# Calculated maximum zone-centre phonon frequency without LO shift, density and volume per atom for crystals of three elements

The following table gives calculated values of maximum zone-centre phonon frequency without LO shift, density and volume per atom for 9 crystals of three elements. All calculations used vdW-DF-C09 and were run in SIESTA.

```
crystal          structure  max. phonon at Γ, no LO shift (cm⁻¹)  density (g/cm³)  volume per atom (Å³)
LiAsBr4               R-3m                                271.86            4.588                 24.22
Ag3AsSe4             I-42m                                239.37            5.588                 26.54
BiSbTe3                R3m                                155.03            7.060                 33.56
GaBP2                  R3m                                723.15            3.691                 16.03
GaHgSe2               R-3m                                173.23            8.140                 21.84
CsCdCl3   cubic perovskite                                243.90            4.108                 28.43
BSbP2                 P3m1                                793.84            4.510                 17.91
TaSO                  Cmmm                                636.75            8.382                 15.12
MgSc3O               Pm-3m                                427.32            3.295                 17.65
```

The maximum zone-centre phonon frequency without LO shift ranges from 155.03 cm⁻¹ for BiSbTe3 to 793.84 cm⁻¹ for BSbP2. Crystals with a larger volume per atom tend to have a lower maximum zone-centre phonon frequency without LO shift. Compare CsCdCl3 and GaHgSe2: the volume per atom is 28.43 Å³ for CsCdCl3 and 21.84 Å³ for GaHgSe2, so CsCdCl3 has the larger volume per atom. Its maximum zone-centre phonon frequency without LO shift, however, is higher: 243.90 cm⁻¹ against 173.23 cm⁻¹.